Computed outward shift of the neighbours and defect formation energy of selected point defects in crystals that contain molybdenum

The table below gives the outward shift of the neighbours and defect formation energy of 12 point defects in crystals that contain molybdenum, all calculated with PET-MAD-S 1.6 in UPET.

| crystal | crystal structure | defect | mean outward shift of neighbours (Å) | defect formation energy (eV) |
|---|---|---|---|---|
| Zr4MoC5 | R-3m | Zr vacancy (site 1 of 2), cell of 29 atoms | 0.083 | 7.42 |
| MoTe2 | – | Te vacancy (site 2 of 2), sheet, cell of 35 atoms | 0.120 | 1.91 |
| Ta2WMoP4 | Amm2 | P vacancy (next to 1 Mo, 4 Ta and 1 W), cell of 23 atoms | 0.013 | 3.25 |
| HfMoPb2S4 | P-6m2 | Hf vacancy, cell of 31 atoms | -0.072 | 4.10 |
| WMo8 | I4/mmm | W-on-Mo antisite (next to 6 Mo and 2 W), cell of 27 atoms | 0.001 | 0.01 |
| HfTa2Mo2C5 | C2/m | Ta vacancy, cell of 29 atoms | 0.039 | 3.88 |
| W2MoSeS5 | – | S vacancy (site 3 of 5), sheet, cell of 26 atoms | 0.043 | 2.81 |
| MoO3 | Pnna | O vacancy (next to 2 Mo), cell of 31 atoms | 0.183 | 1.08 |
| V2RuMo | Heusler | Ru vacancy, cell of 31 atoms | -0.028 | 3.73 |
| TaAl6Cu2Mo2 | Cm | Cu-on-Al antisite (next to 5 Al, 3 Cu, 2 Mo and 2 Ta), cell of 33 atoms | -0.020 | 1.08 |
| HfTiMo2N2 | Pm | Mo-on-Hf antisite, cell of 24 atoms | -0.038 | 1.61 |
| TiMoN | P31m | N vacancy (site 2 of 2), cell of 26 atoms | 0.011 | 3.77 |

In this table the largest outward shift of the neighbours belongs to the O vacancy in MoO3 (0.183 Å) and the smallest to the Hf vacancy in HfMoPb2S4 (-0.072 Å). The defect formation energy and the outward shift of the neighbours show no clear relation in this table. Averaged over the 3 crystals that contain hafnium, the outward shift of the neighbours is -0.024 Å. The remaining crystals average 0.045 Å.

The energies given are for neutral defects, with atoms added or removed by exchange with the pure elements.